For each of 13 films that contain titanium, the work function and density of states near the Fermi level were calculated using PBE+rVV10L as implemented in VASP 6.6.1, and the results are collected in the following table. The atomic positions and cell parameters used were those obtained from a previous PBEsol relaxation.

```
crystal          crystal structure                     film  work function (eV)  DOS within 0.2 eV of the Fermi level (states/eV per atom)
TiGe2(100)                    Fddd                    7.5 Å                4.08                                                      0.840
TiSi(010)                     Cmmm                    6.2 Å                3.69                                                      0.737
TiTaSi(001)                      –   7 Å, Ta at the surface                4.74                                                      1.128
TiAlSi(001)                      –   7 Å, Al at the surface                4.52                                                      0.825
TiIn(110)                   P4/mmm                   10.5 Å                4.18                                                      0.995
Ti2C(11-20)                   R-3m                    4.6 Å                3.37                                                      1.207
TiTa3Nb2(100)                    –  10 Å, Ti at the surface                3.62                                                      0.966
ZrTiSi2(010)                Pmn2_1                   20.1 Å                2.75                                                      0.489
TiPdSi2(010)                Pmn2_1                   17.2 Å                4.69                                                      0.513
TiNi4Si2Ge(100)                  –   9 Å, Ti at the surface                3.81                                                      0.509
TiPtSi2(010)                Pmn2_1                   16.4 Å                4.18                                                      0.504
TiMoSi(001)                      –   7 Å, Mo at the surface                4.81                                                      0.743
Ti3MoCN(010)                  Imm2                    8.4 Å                3.73                                                      0.843
```

Across the table, the density of states near the Fermi level is highest for Ti2C(11-20) (1.207 states/eV per atom) and lowest for ZrTiSi2(010) (0.489 states/eV per atom). The data do not reveal any clear connection between the density of states near the Fermi level and the work function. A similar density of states near the Fermi level does not imply a similar work function: TiSi(010) and TiMoSi(001) have a density of states near the Fermi level of 0.737 states/eV per atom and 0.743 states/eV per atom respectively, whereas their work functions are 3.69 eV and 4.81 eV.